# Volume per atom and density of crystals that contain selenium

This table covers 8 crystals that contain selenium. It gives their volume per atom and density, calculated with r2SCAN. The program was the unnamed code. Mean atomic mass comes from the chemical formula alone, not from the calculations.

| crystal | structure | volume per atom (Å³) | density (g/cm³) | mean atomic mass (u) |
|---|---|---|---|---|
| Pb6TeSe3S2 | P2 | 29.69 | 7.791 | 139 |
| TaSe2 | Pa-3 | 21.52 | 8.716 | 113 |
| ZrHfSi2SeS | Imm2 | 17.91 | 6.751 | 73 |
| Cd2TeSe | R-3m | 25.52 | 7.017 | 108 |
| MnCd4Te4Se | R3m | 33.27 | 5.460 | 109 |
| Zn2SeS | P2 | 19.14 | 5.244 | 60 |
| PbSeS | P4/nbm | 25.56 | 6.891 | 106 |
| CdNiTeSe | R3m | 25.66 | 6.111 | 94 |

In most cases a higher density goes with a higher mean atomic mass. This is a tendency, not a law. An exception: ZrHfSi2SeS has a higher density than MnCd4Te4Se (6.751 g/cm³ against 5.460 g/cm³). Its mean atomic mass is lower all the same (73 u against 109 u). Why is MnCd4Te4Se less dense than ZrHfSi2SeS despite its heavier atoms? The volume per atom of MnCd4Te4Se is 33.27 Å³. For ZrHfSi2SeS it is 17.91 Å³. Density equals mean atomic mass divided by volume per atom, and the volume difference outweighs the mass difference. Of all entries, TaSe2 has the highest density: 8.716 g/cm³. At the other end is Zn2SeS, with 5.244 g/cm³.